Calculated density and mean nearest-neighbour distance of crystals of three elements

Calculations with PET-OMat-S+D3(BJ) in UPET 0.3.1 have now been completed for 7 crystals of three elements, and the table presents the resulting density and mean nearest-neighbour distance. The mean atomic mass is included for reference. It is obtained from the formula and does not depend on the calculations.

```
crystal,density (g/cm³),mean atomic mass (u),mean nearest-neighbour distance (Å)
Bi2SeO5 (Aem2),7.45,72,1.97
BaZrO3 (cubic perovskite),6.15,55,2.28
BiSb3I12 (R3),5.33,131,3.03
Ca2SbI (P3m1),3.63,82,3.07
LiAlSe2 (I-42d),3.54,48,2.42
Mg2As2O7 (C2/m),3.90,28,1.77
Y4Sb2S3 (P-43m),3.90,77,2.81
```

Among all entries, the mean nearest-neighbour distance is largest for Ca2SbI, with 3.07 Å, and smallest for Mg2As2O7, with 1.77 Å. On the whole, mean nearest-neighbour distance and mean atomic mass move in the same direction across the table, although individual crystals depart from this.

LiAlSe2 and Bi2SeO5 form an exception: the larger mean nearest-neighbour distance belongs to LiAlSe2 (2.42 Å, compared with 1.97 Å), whereas its mean atomic mass (48 u) is lower than that of Bi2SeO5 (72 u). Although the mean nearest-neighbour distance of BiSb3I12 (3.03 Å) is close to that of Ca2SbI (3.07 Å), their mean atomic masses differ markedly, at 131 u and 82 u.